# Volume per atom, bulk modulus and shear modulus of crystals that contain tungsten

For 7 crystals that contain tungsten, the volume per atom, bulk modulus and shear modulus were calculated with PET-OMat-S in UPET 0.3.1 and are given in the table.

| crystal | structure | volume per atom (Å³) | bulk modulus (GPa) | shear modulus (GPa) |
|---|---|---|---|---|
| Ta4W2CN5 | Pm | 11.4 | 319.9 | 164 |
| Ni5IrWMo | Amm2 | 12.4 | 245.2 | 97 |
| WMoO6 | P-1 | 14.0 | 47.4 | 37 |
| WP2O8 | Pnnm | 14.1 | 101.1 | 42 |
| NbWSi4 | F222 | 14.2 | 186.9 | 118 |
| CoIr3W2 | R-3m | 14.7 | 293.6 | 163 |
| TaW14Mo | I-42m | 16.5 | 275.9 | 125 |

A shear modulus of 164 GPa is calculated for Ta4W2CN5, the highest value in the table. The lowest, 37 GPa, belongs to WMoO6. Where the bulk modulus is higher, the shear modulus is usually higher too. An exception is Ni5IrWMo: its bulk modulus is higher than that of NbWSi4 (245.2 GPa against 186.9 GPa), yet its shear modulus is lower (97 GPa against 118 GPa).